## Elastic constant C12, mean nearest-neighbour distance and elastic constant C44 across crystals of space group R3m

Each row is one of 17 crystals of space group R3m. The columns give elastic constant C12, mean nearest-neighbour distance and elastic constant C44. Every value was calculated with PET-OMat-S, using UPET 0.3.1. Whether each crystal can be made is not shown here. Some are purely hypothetical.

```json
[
  {"crystal": "Si5Sn2", "C12 (GPa)": 36.9, "mean nearest-neighbour distance (Å)": 2.438, "C44 (GPa)": 36.61},
  {"crystal": "Zr2Ti2VN5", "C12 (GPa)": 150.6, "mean nearest-neighbour distance (Å)": 2.169, "C44 (GPa)": 166.20},
  {"crystal": "ZrTi2Cr2N5", "C12 (GPa)": 162.5, "mean nearest-neighbour distance (Å)": 2.113, "C44 (GPa)": 159.44},
  {"crystal": "YNbCS", "C12 (GPa)": 72.9, "mean nearest-neighbour distance (Å)": 2.397, "C44 (GPa)": 92.16},
  {"crystal": "Si3GeSn4", "C12 (GPa)": 25.2, "mean nearest-neighbour distance (Å)": 2.586, "C44 (GPa)": 17.31},
  {"crystal": "Co3Ni3Ru", "C12 (GPa)": 129.4, "mean nearest-neighbour distance (Å)": 2.482, "C44 (GPa)": 90.47},
  {"crystal": "CaFe4HgO8", "C12 (GPa)": 90.8, "mean nearest-neighbour distance (Å)": 2.019, "C44 (GPa)": 44.50},
  {"crystal": "Sc2AlGaN4", "C12 (GPa)": 120.1, "mean nearest-neighbour distance (Å)": 2.158, "C44 (GPa)": 107.84},
  {"crystal": "TiVWC2", "C12 (GPa)": 113.9, "mean nearest-neighbour distance (Å)": 2.099, "C44 (GPa)": 116.25},
  {"crystal": "Ga7Sb6P", "C12 (GPa)": 27.5, "mean nearest-neighbour distance (Å)": 2.620, "C44 (GPa)": 25.77},
  {"crystal": "BaHfBiSb", "C12 (GPa)": 22.3, "mean nearest-neighbour distance (Å)": 3.111, "C44 (GPa)": 38.45},
  {"crystal": "HfWCN", "C12 (GPa)": 201.7, "mean nearest-neighbour distance (Å)": 2.207, "C44 (GPa)": 180.04},
  {"crystal": "Ti3TaCo8", "C12 (GPa)": 120.4, "mean nearest-neighbour distance (Å)": 2.478, "C44 (GPa)": 91.90},
  {"crystal": "Si2Ge7Sn", "C12 (GPa)": 29.6, "mean nearest-neighbour distance (Å)": 2.478, "C44 (GPa)": 35.47},
  {"crystal": "Y2Ni2BiSb", "C12 (GPa)": 44.7, "mean nearest-neighbour distance (Å)": 2.748, "C44 (GPa)": 60.32},
  {"crystal": "ScGaIn3N5", "C12 (GPa)": 89.2, "mean nearest-neighbour distance (Å)": 2.103, "C44 (GPa)": 46.60},
  {"crystal": "Al7As6P", "C12 (GPa)": 42.2, "mean nearest-neighbour distance (Å)": 2.459, "C44 (GPa)": 36.14}
]
```

HfWCN has the highest elastic constant C44 in the table: 180.04 GPa. Si3GeSn4 has the lowest: 17.31 GPa. Sorting by elastic constant C12 roughly sorts by elastic constant C44 too. The crystals with a higher elastic constant C12 mostly show a higher elastic constant C44. Compare Co3Ni3Ru with TiVWC2. The elastic constant C12 of Co3Ni3Ru is higher, at 129.4 GPa against 113.9 GPa. The elastic constant C44 of Co3Ni3Ru is lower, at 90.47 GPa against 116.25 GPa. This breaks the trend.